I have now computed formation energy and Poisson's ratio for 7 crystals of space group Cm with MACE-MPA-0+D3(BJ), running MACE, and the results are collected in the following table. I list the mean atomic mass for reference. It comes from the chemical formula, not from the calculations.

| crystal | mean atomic mass (u) | formation energy (eV/atom) | Poisson's ratio |
|---|---|---|---|
| Ga3InS4 | 56.53 | −0.680 | 0.22 |
| Bi2I3Br3 | 129.80 | −0.939 | 0.25 |
| GaIn3S4 | 67.80 | −0.621 | 0.23 |
| LuAl2GaO6 | 39.47 | −3.057 | 0.31 |
| Y2Bi2Te3Se3 | 121.55 | −1.036 | 0.28 |
| La4C4SO3 | 56.98 | −1.741 | 0.39 |
| W3Se2S4 | 93.08 | −0.820 | 0.22 |

As far as I can see, the Poisson's ratio tends to run against the formation energy: where the formation energy is higher, the Poisson's ratio is usually lower. I note an exception in GaIn3S4 compared with W3Se2S4: its formation energy is higher (−0.621 eV/atom versus −0.820 eV/atom), while its Poisson's ratio is higher (0.23 versus 0.22). Calculations of this kind do not show whether all of these crystals can be made, and some of them exist only on paper.